Here are 14 films with (11-20) faces. For each one we give the mean nearest-neighbour distance and density of states near the Fermi level, calculated with PBEsol in Quantum ESPRESSO.

| crystal | crystal structure | film | mean nearest-neighbour distance (Å) | DOS within 0.2 eV of the Fermi level (states/eV per atom) |
|---|---|---|---|---|
| AlB2(11-20) | P6/mmm | 6.0 Å | 1.9027 | 0.233 |
| Ga2AsN(11-20) | R3m | 5.4 Å | 2.0427 | 0.419 |
| WMoN2(11-20) | P3m1 | 7.3 Å | 1.9757 | 0.461 |
| ZrNbC2(11-20) | R-3m | 4.8 Å | 2.1822 | 0.540 |
| VMoN2(11-20) | P-6m2 | 8.5 Å | 2.0019 | 0.577 |
| LaCuO3(11-20) | R-3c | 5.5 Å | 1.9624 | 0.593 |
| NiPtTe2(11-20) | R3m | 7.8 Å | 2.5146 | 0.653 |
| NbVC(11-20) | P3m1 | 7.5 Å | 2.0099 | 0.768 |
| TiNbC(11-20) | P3m1 | 7.6 Å | 2.0642 | 0.818 |
| Nb2CoCuSn2(11-20) | P3m1 | 4.3 Å | 2.5825 | 0.977 |
| NiCu(11-20) | R-3m | 4.9 Å | 2.3935 | 1.250 |
| CoCuPt(11-20) | P3m1 | 4.0 Å | 2.4162 | 1.264 |
| NiRu2(11-20) | P-3m1 | 3.9 Å | 2.4188 | 1.357 |
| YSc2(11-20) | R-3m | 5.0 Å | 3.0740 | 2.157 |

Compare the density of states near the Fermi level with the mean nearest-neighbour distance. On the whole, a higher density of states near the Fermi level comes with a larger mean nearest-neighbour distance. LaCuO3(11-20) and Ga2AsN(11-20) break the pattern. LaCuO3(11-20) has the higher density of states near the Fermi level, at 0.593 states/eV per atom against 0.419 states/eV per atom. Its mean nearest-neighbour distance, 1.9624 Å, is smaller than the 2.0427 Å of Ga2AsN(11-20). Of all crystals here, YSc2(11-20) has the largest mean nearest-neighbour distance: 3.0740 Å. AlB2(11-20) has the smallest mean nearest-neighbour distance: 1.9027 Å.